# Maximum gap near the Fermi level and change in volume per atom of point defects in crystals that contain tantalum

For 6 point defects in crystals that contain tantalum, the table gives maximum gap near the Fermi level and change in volume per atom. The values come from PBE calculations run in VASP.

| crystal | crystal structure | defect | max. gap near the Fermi level (eV) | change in volume (%) |
|---|---|---|---|---|
| TaNbAl2O8 | Cm | F-doped, cell of 36 atoms | 3.2 | 0.748 |
| Ta2O5 | Cmmm | 20% P | 0.3 | 40.931 |
| Y2TaNbO8 | C2 | Lu-doped, cell of 24 atoms | 3.7 | -1.181 |
| TaNbO5 | Pmm2 | Sn-doped, cell of 28 atoms | 1.9 | 1.200 |
| LiTaO3 | R3c | Mo-doped, cell of 40 atoms | 2.5 | -0.403 |
| Ba3Ta2CdO9 | P-3m1 | Nb-doped, cell of 30 atoms | 3.2 | -0.042 |

- Crystals with a larger change in volume per atom mostly have a smaller maximum gap near the Fermi level.
- Compare F-doped TaNbAl2O8 with Mo-doped LiTaO3. F-doped TaNbAl2O8 has the larger change in volume per atom, 0.748 % against -0.403 %, and still its maximum gap near the Fermi level of 3.2 eV is larger than the 2.5 eV of Mo-doped LiTaO3.
- Change in volume per atom ranges from -1.181 % for Lu-doped Y2TaNbO8 up to 40.931 % for Ta2O5 with 20% P.